This table covers 11 crystals of three elements. It shows mean nearest-neighbour distance and formation energy. Each value is an r2SCAN result from the unnamed code.

<table>
<tr><th>crystal</th><th>structure</th><th>mean nearest-neighbour distance (Å)</th><th>formation energy (eV/atom)</th></tr>
<tr><td>Ti2AlO5</td><td>Cmcm</td><td>1.8886</td><td>-3.2474</td></tr>
<tr><td>TaCrO4</td><td>I4_1md</td><td>1.9496</td><td>-2.8331</td></tr>
<tr><td>MgZn2O3</td><td>Cmc2_1</td><td>1.9667</td><td>-2.0457</td></tr>
<tr><td>TiMo2N3</td><td>P-6m2</td><td>2.1486</td><td>-0.8919</td></tr>
<tr><td>SrHfO3</td><td>P4/mbm</td><td>2.1858</td><td>-3.6402</td></tr>
<tr><td>Ta3MoC4</td><td>Pmmm</td><td>2.2061</td><td>-0.5297</td></tr>
<tr><td>Zn3SiS</td><td>P3m1</td><td>2.3214</td><td>-0.1296</td></tr>
<tr><td>ZrTaV4</td><td>F-43m</td><td>2.6950</td><td>0.0096</td></tr>
<tr><td>Cd2TeSe</td><td>I-42d</td><td>2.7089</td><td>-0.6578</td></tr>
<tr><td>In3Ru2Pb</td><td>Fmmm</td><td>2.7617</td><td>0.0013</td></tr>
<tr><td>In3SbTe2</td><td>Immm</td><td>3.0473</td><td>-0.3114</td></tr>
</table>

As a rule, a larger mean nearest-neighbour distance goes with a higher formation energy. Some crystals may not follow it. In3SbTe2 goes against this. Its mean nearest-neighbour distance is larger than that of ZrTaV4, 3.0473 Å against 2.6950 Å. Yet its formation energy is lower: -0.3114 eV/atom against 0.0096 eV/atom.

By mean nearest-neighbour distance, SrHfO3 and Ta3MoC4 are almost equal (2.1858 Å and 2.2061 Å). By formation energy, they are not: -3.6402 eV/atom against -0.5297 eV/atom. Mean nearest-neighbour distance spans from 1.8886 Å for Ti2AlO5 to 3.0473 Å for In3SbTe2. So In3SbTe2 has the largest mean nearest-neighbour distance and Ti2AlO5 the smallest mean nearest-neighbour distance.